# Mean nearest-neighbour distance, work function and maximum atomic spin moment for a set of films that contain vanadium

Below are the mean nearest-neighbour distance, work function and maximum atomic spin moment of 9 films that contain vanadium. They come from PBE calculations in SIESTA 5.4.2.

```
crystal,crystal structure,film,mean nearest-neighbour distance (Å),work function (eV),max. spin moment of an atom (μB)
VSe(11-20),–,"7 Å, Se at the surface",2.5305,4.2,2.56
V2SeS(11-20),–,"7 Å, S at the surface",2.4270,4.2,2.31
VPt3(100),I4/mmm,5.8 Å,2.7024,4.7,1.98
VNi4Si2Ge(100),–,"9 Å, V at the surface",2.3444,3.9,1.90
V2PSe(11-20),–,"7 Å, P at the surface",2.4026,4.7,1.87
V2SeO3(100),–,"9 Å, Se at the surface",1.9506,5.3,1.46
V2SO3(100),–,"9 Å, S at the surface",1.9221,5.9,1.40
VO2(100),P4_2/mnm,9.1 Å,1.8481,5.6,1.36
Ti2V3Fe5(110),–,"10 Å, Ti at the surface",2.4138,3.8,0.86
```

For mean nearest-neighbour distance, VPt3(100) stands at the top with 2.7024 Å. VO2(100) stands at the bottom with 1.8481 Å. In most cases, a larger maximum atomic spin moment goes with a larger mean nearest-neighbour distance. An exception is V2SeO3(100). Its maximum atomic spin moment of 1.46 μB is larger than the 0.86 μB of Ti2V3Fe5(110). Its mean nearest-neighbour distance of 1.9506 Å is smaller than the 2.4138 Å of Ti2V3Fe5(110).